Let's start with the table. It holds the maximum atomic spin moment and gap between filled and empty levels of 6 point defects in crystals that contain chlorine, all computed with PBE+D3(BJ) in CP2K 2026.2. Before any of this, the structures had already been relaxed with PBEsol.

| crystal | crystal structure | defect | max. spin moment of an atom (μB) | gap between filled and empty levels (eV) |
|---|---|---|---|---|
| La2Br3Cl3 | Pm | 16.7% Se | 0.81 | 0.418 |
| CsICl2 | R-3m | Se-doped, cell of 32 atoms | 0.75 | 0.000 |
| CsCl | rock salt | Cl interstitial, cell of 33 atoms | 0.43 | 0.000 |
| Rb2SnCl6 | Fm-3m | Cl-on-Sn antisite, cell of 36 atoms | 0.41 | 0.560 |
| Cs2NaAlCl6 | Fm-3m | H interstitial, cell of 31 atoms | 0.34 | 0.795 |
| Sr2H2BrCl | P4mm | H vacancy, cell of 23 atoms | 0.29 | 0.923 |

If we split the table, the 3 crystals that contain caesium average 0.265 eV in gap between filled and empty levels, and the others average 0.634 eV. In general, a larger maximum atomic spin moment comes with a smaller gap between filled and empty levels in this table, with some exceptions. Not every pair fits. For La2Br3Cl3 with 16.7% Se the maximum atomic spin moment is 0.81 μB and for the Cl interstitial in CsCl it is 0.43 μB, so La2Br3Cl3 with 16.7% Se is ahead there. Its gap between filled and empty levels, however, is larger: 0.418 eV for La2Br3Cl3 with 16.7% Se, 0.000 eV for the Cl interstitial in CsCl.